## Comparing maximum atomic spin moments across crystals of space group P2_1 that contain oxygen

Below are 11 crystals of space group P2_1 that contain oxygen. Their maximum atomic spin moments come from calculations with r2SCAN, run in VASP 6.6.1. These results rest on structures relaxed with PBE+U, which is another method than the one used here. One column needs no calculation at all. The mean atomic mass comes straight from the chemical formula.

```
crystal,mean atomic mass (u),max. spin moment of an atom (μB)
VTlO2F2,54.22,0.00
RbCoGeO4,40.15,2.98
TaVMn3O9,38.62,4.26
Cr2CoO5,30.37,2.85
Ca3Mn2CrO8,29.29,3.70
VOF,28.65,1.96
CrAsPO7,26.99,2.10
MnP2O7,22.89,2.86
LiFeS2O8,21.24,4.19
LiCrP2O7,21.17,2.87
LiVP2O7,21.07,1.87
```

TaVMn3O9 has the largest maximum atomic spin moment in the table, 4.26 μB. At the other end, VTlO2F2 has the smallest maximum atomic spin moment, 0.00 μB. We find no clear trend connecting mean atomic mass and maximum atomic spin moment for these crystals.

Compare LiFeS2O8 with LiVP2O7. With a mean atomic mass of 21.24 u and 21.07 u, the two are close. With a maximum atomic spin moment of 4.19 μB and 1.87 μB, they are not. For the maximum atomic spin moment, a mean of 3.61 μB holds for the 3 crystals that contain manganese, and a mean of 2.35 μB for the others.